### Elastic constant C11, elastic constant C12, longitudinal speed of sound and band gap of crystals of space group R3m

The table below lists the elastic constant C11, elastic constant C12, longitudinal speed of sound and band gap of 12 crystals of space group R3m, all calculated with PBEsol in Quantum ESPRESSO. Calculations with PBEsol usually underestimate band gaps relative to measurement.

| crystal | C11 (GPa) | C12 (GPa) | longitudinal speed of sound (km/s) | band gap (eV) |
|---|---|---|---|---|
| ScAl2GaN4 | 498.71 | 129.76 | 9.51 | 1.3 |
| ScZnInO4 | 247.39 | 154.58 | 6.45 | 1.8 |
| AlBAs2 | 166.55 | 42.56 | 6.30 | 0.3 |
| LiHO | 95.56 | 44.47 | 6.90 | 4.7 |
| AlHgAsSe | 94.72 | 39.71 | 3.89 | 0.2 |
| Sr2ClF3 | 85.01 | 32.86 | 4.28 | 5.9 |
| GaHgSbTe | 74.21 | 29.93 | 3.29 | 0.0 |
| ZnCdTeSe | 71.61 | 34.09 | 3.56 | 0.0 |
| ZnHgTeSe | 69.76 | 34.53 | 3.19 | 0.0 |
| KBrO3 | 47.80 | 14.09 | 3.44 | 3.5 |
| CsRbBr2O6 | 39.58 | 13.44 | 2.80 | 3.8 |
| TlNO3 | 38.95 | 20.63 | 2.15 | 3.0 |

Taken as a whole, the entries with a higher longitudinal speed of sound also show a higher elastic constant C11 in most cases. One departure concerns LiHO and ScZnInO4. The longitudinal speed of sound is 6.90 km/s for LiHO and 6.45 km/s for ScZnInO4, while the elastic constant C11 is 95.56 GPa and 247.39 GPa respectively, so the elastic constant C11 of LiHO is lower despite the higher longitudinal speed of sound. The highest longitudinal speed of sound in the table belongs to ScAl2GaN4 (9.51 km/s), and the lowest to TlNO3 (2.15 km/s). For the 3 entries that contain aluminium, the longitudinal speed of sound averages 6.57 km/s. The corresponding mean for the other entries is 4.01 km/s.